This table covers 7 crystals of space group Pmma. Its columns give the lattice parameter c and Young's modulus, computed with PBEsol using Quantum ESPRESSO 7.5. The mean atomic mass is the exception among the columns. It follows from the formula alone.

| crystal | c (Å) | Young's modulus (GPa) | mean atomic mass (u) |
|---|---|---|---|
| VPt | 4.7419 | 340.4 | 123.0 |
| IrMo | 4.7946 | 489.1 | 144.1 |
| IrW | 4.8067 | 519.2 | 188.0 |
| PtMo | 4.9092 | 405.6 | 145.5 |
| PtW | 4.9253 | 425.8 | 189.5 |
| GeSn | 6.1424 | 70.0 | 95.7 |
| ScInN2 | 6.4534 | 157.1 | 46.9 |

Now compare the Young's modulus with the mean atomic mass. Crystals whose Young's modulus is higher mostly have a higher mean atomic mass too. This is a tendency, not a strict rule. Not every pair follows this. For IrMo, the Young's modulus is 489.1 GPa, above the 405.6 GPa of PtMo. But the mean atomic mass of IrMo is 144.1 u, which is lower than the 145.5 u of PtMo.